**A table of distance to the site's neighbours and change in volume per atom for point defects in crystals that contain arsenic**

We calculated the distance to the site's neighbours and change in volume per atom of 7 point defects in crystals that contain arsenic with SCAN, using VASP. The results are shown in the table below.

```
crystal      crystal structure                      defect  mean distance to neighbours (Å)  change in volume (%)
In5AsP4                    R3m   S-doped, cell of 40 atoms                            2.654                   0.9
AlInAsP                   P3m1  Pb-doped, cell of 36 atoms                            2.751                   2.3
AlIn2SbAs2                P3m1  Hg-doped, cell of 24 atoms                            2.706                   0.9
AlIn3As4                   R3m                      25% Si                            2.575                  -0.4
Al2Ga4SbAs5               P3m1                      25% Be                            2.351                  -2.4
In7As2P5                   R3m                      20% Sn                            2.822                   4.2
InAs               zinc blende                      25% Ge                            2.608                   0.2
```

There is a tendency in the table: where the distance to the site's neighbours is larger, the change in volume per atom is usually larger as well. It is a tendency, not a strict law, so some crystals may not follow it. Among these crystals, the change in volume per atom is largest for In7As2P5 with 20% Sn, where it reaches 4.2 %. It is smallest for Al2Ga4SbAs5 with 25% Be, at -2.4 %.